# Minimum direct gap, electron affinity and ionisation energy: calculated values for films that contain nitrogen

For 10 films that contain nitrogen, the minimum direct gap, electron affinity and ionisation energy were calculated with HSE06@PBE in GPAW. The results are listed in the table below. The crystal structures were relaxed beforehand with LDA.

| crystal | crystal structure | film | minimum direct gap (eV) | electron affinity (eV) | ionisation energy (eV) |
|---|---|---|---|---|---|
| TaNO(001) | P2_1/c | 10.1 Å | 3.11 | 4.6 | 7.606 |
| GaInN2(11-20) | P3m1 | 5.0 Å | 1.66 | 4.4 | 6.052 |
| Si6SbN5O3(110) | – | 14 Å, Sb at the surface | 2.50 | 4.1 | 5.342 |
| Si3N4(0001) | P6_3/m | 4.3 Å | 2.83 | 4.0 | 6.692 |
| Si15P2N18(0001) | – | 7 Å, P at the surface | 3.05 | 3.9 | 6.707 |
| BN(11-20) | wurtzite | 3.8 Å | 4.17 | 3.5 | 7.001 |
| Ga3AlN4(010) | Cm | 7.9 Å | 3.34 | 3.2 | 6.550 |
| GaAlN2(11-20) | P3m1 | 6.2 Å | 3.60 | 3.1 | 6.666 |
| AlN(110) | zinc blende | 13.8 Å | 4.18 | 2.5 | 6.533 |
| NaCNO(11-20) | R3m | 3.5 Å | 6.35 | 1.3 | 7.575 |

The minimum direct gap ranges from 1.66 eV for GaInN2(11-20) to 6.35 eV for NaCNO(11-20). In most of the table, where the electron affinity is larger, the minimum direct gap is smaller. Compare TaNO(001) (electron affinity 4.6 eV, minimum direct gap 3.11 eV) with Si6SbN5O3(110) (electron affinity 4.1 eV, minimum direct gap 2.50 eV). The electron affinity is larger for TaNO(001), but the minimum direct gap is larger, contrary to the tendency.